For 9 crystals of space group P4/mmm, elastic constant C33 and mean nearest-neighbour distance were calculated with MACE-MPA-0 in MACE, and the table gives the results.

```
crystal      C33 (GPa)  mean nearest-neighbour distance (Å)
Ba3ZnP2Se           82                                 2.79
MnCo3              199                                 2.45
Sc2GaCo            119                                 2.77
Sr3Ru2SnO9         257                                 2.17
Al2CuRh            223                                 2.59
ZrZn4Sb2P2         130                                 2.55
Ti2GeSnO6          279                                 2.11
MnZn2Al2Ni3        123                                 2.50
HgCdSe2             82                                 2.89
```

As a rule, though not in every case, the crystals with a higher elastic constant C33 have a smaller mean nearest-neighbour distance. Al2CuRh and MnZn2Al2Ni3 go against this tendency. The elastic constant C33 of Al2CuRh is 223 GPa and that of MnZn2Al2Ni3 is 123 GPa, but the mean nearest-neighbour distance of Al2CuRh, 2.59 Å, is larger than that of MnZn2Al2Ni3, 2.50 Å. Mean nearest-neighbour distance ranges from 2.11 Å for Ti2GeSnO6 to 2.89 Å for HgCdSe2.